## Computed density, mean nearest-neighbour distance, formation energy and density of states near the Fermi level for crystals of space group P4/mmm

The table below lists the density, mean nearest-neighbour distance, formation energy and density of states near the Fermi level of 18 crystals of space group P4/mmm, all calculated with PBE in VASP.

| crystal | density (g/cm³) | mean nearest-neighbour distance (Å) | formation energy (eV/atom) | DOS within 0.2 eV of the Fermi level (states/eV per atom) |
|---|---|---|---|---|
| Co2Cu | 7.3 | 2.381 | 0.76 | 1.461 |
| W2SiN | 12.9 | 2.361 | 0.86 | 0.786 |
| CuPbTe2 | 7.6 | 3.002 | 0.05 | 0.685 |
| GaAlAs2 | 5.3 | 2.672 | -0.11 | 0.527 |
| In2TeS | 6.3 | 3.135 | -0.09 | 0.488 |
| Ta2Nb2CN3 | 11.5 | 2.216 | -0.87 | 0.479 |
| IrW | 20.6 | 2.776 | -0.29 | 0.440 |
| NbAl5CuW | 6.4 | 2.687 | -0.19 | 0.400 |
| TiAl6W | 5.3 | 2.701 | -0.28 | 0.349 |
| NiPdSi4 | 5.2 | 2.400 | -0.26 | 0.333 |
| Sr2NbFeO6 | 5.5 | 2.117 | -2.54 | 0.275 |
| Ba2HfReO6 | 8.7 | 2.227 | -2.66 | 0.267 |
| LiAlAg2 | 6.5 | 2.746 | -0.19 | 0.254 |
| InAgO2 | 4.4 | 2.215 | -0.53 | 0.220 |
| Ca2LaNbO6 | 4.2 | 2.254 | -2.56 | 0.179 |
| Cs2AlCuBr6 | 4.3 | 2.798 | -1.24 | 0.118 |
| Ca2TaBiO6 | 6.2 | 2.231 | -2.16 | 0.099 |
| MgSnSe2 | 5.0 | 2.913 | -0.75 | 0.086 |

As a rule of thumb, the formation energy tends to be higher where the density of states near the Fermi level is higher. There are exceptions. Not all crystals follow this pattern. The density of states near the Fermi level is higher for Ta2Nb2CN3 (0.479 states/eV per atom) than for LiAlAg2 (0.254 states/eV per atom), whereas the formation energy of Ta2Nb2CN3 (-0.87 eV/atom) is lower than that of LiAlAg2 (-0.19 eV/atom). Looking down the formation energy column, the largest value belongs to W2SiN (0.86 eV/atom) and the smallest to Ba2HfReO6 (-2.66 eV/atom). Volumes calculated with PBE tend to be slightly larger than measured ones, which makes the densities slightly too low.